Below are the mean nearest-neighbour distance, minimum optical phonon frequency and static permittivity of 9 crystals of space group Cmcm that contain oxygen. All values come from calculations with PBEsol in the unnamed code.

\begin{tabular}{lrrr}
\hline
crystal & mean nearest-neighbour distance (Å) & min. optical phonon at Γ (cm⁻¹) & static relative permittivity \\
\hline
CaSeO4 & 1.77 & 46.4 & 8.10 \\
SrO2 & 1.82 & 105.2 & 6.98 \\
MgSiO3 & 1.85 & 207.5 & 14.37 \\
CaTeO4 & 1.91 & 35.0 & 9.99 \\
MgGeO3 & 1.94 & 121.3 & 20.66 \\
BaZnSO & 2.27 & 70.1 & 16.52 \\
BaMgSO & 2.31 & 56.5 & 20.27 \\
SrBiIO2 & 2.53 & 54.8 & 13.81 \\
Ba2SrO3 & 2.60 & 87.0 & 22.01 \\
\hline
\end{tabular}

On the whole, the static permittivity and the mean nearest-neighbour distance rise together: where the static permittivity is higher, the mean nearest-neighbour distance is mostly larger too. An exception can be seen in MgGeO3 and SrBiIO2. With a static permittivity of 20.66 against 13.81, MgGeO3 has the higher static permittivity, and still its mean nearest-neighbour distance is smaller: 1.94 Å against 2.53 Å for SrBiIO2. The static permittivity ranges from 6.98 for SrO2 to 22.01 for Ba2SrO3. Averaged over the 3 crystals that contain barium, the static permittivity comes to 19.60, compared with 12.32 for the rest.